## Computed density, formation energy and mean nearest-neighbour distance across crystals that contain tellurium

Calculations with SCAN in VASP give the density, formation energy and mean nearest-neighbour distance shown here. The set holds 9 crystals that contain tellurium.

| crystal | density (g/cm³) | formation energy (eV/atom) | mean nearest-neighbour distance (Å) |
|---|---|---|---|
| In2HgTe4 (I-42m) | 6.349 | -0.34 | 2.814 |
| HgZnTe2 (P-4m2) | 6.969 | -0.31 | 2.689 |
| HgTe (zinc blende) | 7.975 | -0.17 | 2.810 |
| KNa3Te2 (P-4m2) | 2.873 | -1.07 | 3.217 |
| Mg2TeSe (R3m) | 3.574 | -1.19 | 2.626 |
| PtTe (P4_2/mmc) | 10.443 | -0.40 | 2.575 |
| K3SbTe4 (I-43m) | 4.024 | -0.77 | 3.033 |
| Sn4PbTe5 (I4/mmm) | 6.762 | -0.25 | 3.161 |
| Sr2CaTe3 (P-3m1) | 4.613 | -1.92 | 3.280 |

Look at formation energy and density side by side. A higher formation energy usually comes with a higher density. Take Sn4PbTe5 and PtTe. Sn4PbTe5 has the higher formation energy, -0.25 eV/atom against -0.40 eV/atom. But its density is lower, 6.762 g/cm³ against 10.443 g/cm³. Another case goes against the trend. Compare KNa3Te2 with Sr2CaTe3. For formation energy, KNa3Te2 leads with -1.07 eV/atom, while Sr2CaTe3 has -1.92 eV/atom. For density, the order does not follow: KNa3Te2 has 2.873 g/cm³, Sr2CaTe3 has 4.613 g/cm³, so the value for KNa3Te2 is lower. At the top of the range is PtTe, with the highest density: 10.443 g/cm³. At the bottom is KNa3Te2, with 2.873 g/cm³.